This data set lists the formation energy, volume per atom and density of 14 crystals of space group R-3, all calculated with MACE-MPA-0 in MACE.

| crystal | formation energy (eV/atom) | volume per atom (Å³) | density (g/cm³) |
|---|---|---|---|
| TaNbH2O6 | -2.09 | 9.3 | 6.65 |
| NbRu3O8 | -1.43 | 10.4 | 7.01 |
| Y2AlGaO6 | -3.11 | 10.9 | 5.66 |
| CaMgC2O6 | -2.34 | 11.0 | 2.78 |
| ZnHgC2O6 | -1.34 | 11.2 | 5.70 |
| TlCuC2O6 | -1.19 | 11.5 | 5.58 |
| Ni6Pd | 0.03 | 11.6 | 9.36 |
| La4ZrSi2O12 | -3.32 | 12.0 | 6.51 |
| BaTiB2O6 | -2.97 | 12.4 | 4.05 |
| NaSbO3 | -1.80 | 13.4 | 4.79 |
| CaLi2Si2O6 | -2.57 | 13.8 | 2.26 |
| Sr6Li2SbAsO12 | -2.51 | 14.1 | 4.98 |
| La3LuO6 | -3.68 | 17.3 | 6.60 |
| Ir3Se8 | -0.31 | 20.2 | 9.04 |

The formation energy does not follow the volume per atom in any clear way here. The largest volume per atom in the table belongs to Ir3Se8, at 20.2 Å³. The smallest belongs to TaNbH2O6, at 9.3 Å³.